The table lists the density, mean nearest-neighbour distance and band gap of 8 crystals of space group Imma that contain oxygen, calculated with PBEsol in VASP 6.6.1.

| crystal | density (g/cm³) | mean nearest-neighbour distance (Å) | band gap (eV) |
|---|---|---|---|
| MgGa2O4 | 5.31 | 1.912 | 2.6 |
| MgIn2O4 | 6.01 | 2.092 | 1.4 |
| InCuSnO4 | 6.75 | 2.063 | 0.0 |
| NaAlH2CO5 | 2.47 | 1.341 | 5.1 |
| LaTiNO2 | 6.44 | 2.066 | 0.9 |
| SrRuO3 | 6.58 | 2.074 | 0.0 |
| MgZnO2 | 5.29 | 2.111 | 1.8 |
| MgAl2O4 | 3.61 | 1.847 | 4.6 |

In most cases, the larger the band gap, the lower the density. The trend does not hold for MgGa2O4 and MgZnO2, among others: MgGa2O4 has the larger band gap of the two (2.6 eV against 1.8 eV) but a higher density (5.31 g/cm³ against 5.29 g/cm³). The band gap decreases steadily down the group: MgAl2O4 4.6 eV, MgGa2O4 2.6 eV, MgIn2O4 1.4 eV.